We look at 12 crystals that contain selenium. Their effective hole mass and band gap were calculated with r2SCAN+D3(BJ). The code was VASP.

```
crystal            hole mass (mₑ)  band gap (eV)
Ga2In4Se9 (C2/m)            0.977          0.879
Bi6Te3Se2S4 (Cm)            0.787          1.339
ZrHf2Se5S (Cm)              0.603          0.813
GeSeS (P2_1/c)              0.546          1.860
ZrSn2Se3S3 (Cm)             0.433          0.651
MgZnSe2 (P3m1)              0.424          2.309
ZrSnSe2S2 (P3m1)            0.354          0.872
HfSnSe3S (P3m1)             0.297          0.633
In8Te3Se3S2 (Pm)            0.229          0.711
Bi3SbTe3SeS2 (Cm)           0.157          0.454
Sb6Te7Se2 (C2/m)            0.112          0.338
ZnHgSe2 (P-4m2)             0.105          0.389
```

The largest band gap in the table belongs to MgZnSe2. The smallest belongs to Sb6Te7Se2. There is a tendency here. A larger effective hole mass mostly means a larger band gap. Compare Ga2In4Se9 with MgZnSe2. Ga2In4Se9 has the larger effective hole mass: 0.977 mₑ against 0.424 mₑ. Its band gap is smaller, though: 0.879 eV against 2.309 eV.